Table of electron mean free path at 300 K and density for crystals that contain niobium

For each of 15 crystals that contain niobium the table gives electron mean free path at 300 K and density from PBEsol calculations run in the unnamed code.

| crystal | electron mean free path at 300 K (nm) | density (g/cm³) |
|---|---|---|
| TiNbSi4 (F222) | 20 | 4.968 |
| NbAl5Rh4 (P4/mmm) | 19 | 7.708 |
| NbWMo2 (Cmmm) | 19 | 12.244 |
| Nb2Mo3 (I4/mmm) | 17 | 9.766 |
| HfTaNb2N4 (P-6m2) | 13 | 11.716 |
| Nb3VN4 (Pmm2) | 12 | 8.044 |
| Ta2Nb4C3 (P-3m1) | 11 | 10.323 |
| Nb3Al2WC2 (P3m1) | 9 | 8.018 |
| TaNb2CN2 (P-6m2) | 8 | 10.388 |
| TaNb2W (F-43m) | 6 | 13.474 |
| Nb4Si2CN (P-3m1) | 5 | 6.959 |
| HfNbN2 (Pmm2) | 4 | 11.143 |
| ZrHfNb2N4 (P3m1) | 4 | 9.662 |
| NbMoN2 (Pnnm) | 3 | 8.839 |
| ZrNbSi2 (R-3m) | 3 | 5.631 |

Mean electron mean free path at 300 K: 7 nm for the 7 crystals that contain nitrogen, 13 nm for the remaining ones. No consistent trend links electron mean free path at 300 K and density in these data. These results say nothing about whether every crystal listed can be made. Some have only been proposed on paper.